Below are the formation energy and mean nearest-neighbour distance of 10 crystals of space group Cm that contain bismuth. We calculated them with PET-OMat-S, using UPET 0.3.1.

```
crystal         formation energy (eV/atom)  mean nearest-neighbour distance (Å)
Sr2MgCd3Bi2Sb2                       -0.48                                 3.04
Tl5BiSb4                              0.15                                 2.94
Ba4Zn2Bi2AsP                         -0.79                                 2.94
GeBi3                                 0.15                                 2.92
In5BiSb4                             -0.08                                 2.88
Ge2Bi2Te5                            -0.11                                 2.86
Na2BiSbTeS3                          -0.62                                 2.83
NbBiSe4                              -0.42                                 2.64
TaBiSe4                              -0.42                                 2.64
VBiSe4                               -0.29                                 2.56
```

There is no clear link between mean nearest-neighbour distance and formation energy in this table.